# Values of densities calculated for crystals that contain hafnium

Below are the densities of 7 crystals that contain hafnium, obtained from r2SCAN+SOC calculations in the unnamed code. The column of mean atomic mass is fixed by the composition and does not depend on the calculations.

| crystal | structure | density (g/cm³) | mean atomic mass (u) |
|---|---|---|---|
| HfSn2 | P6_222 | 10.345 | 139 |
| Hf2C | CdI2 type | 12.443 | 123 |
| HfMoSi | Fmmm | 10.401 | 101 |
| Hf3AlC2 | P6_3/mmc | 10.675 | 98 |
| Hf2CN | Pnnm | 13.185 | 96 |
| HfO2 | Pnma | 11.775 | 70 |
| Hf3SnO8 | P-4m2 | 9.666 | 65 |

Ranked by mean atomic mass, the crystals show no orderly sequence in density. Among these crystals, the density is highest for Hf2CN (13.185 g/cm³) and lowest for Hf3SnO8 (9.666 g/cm³).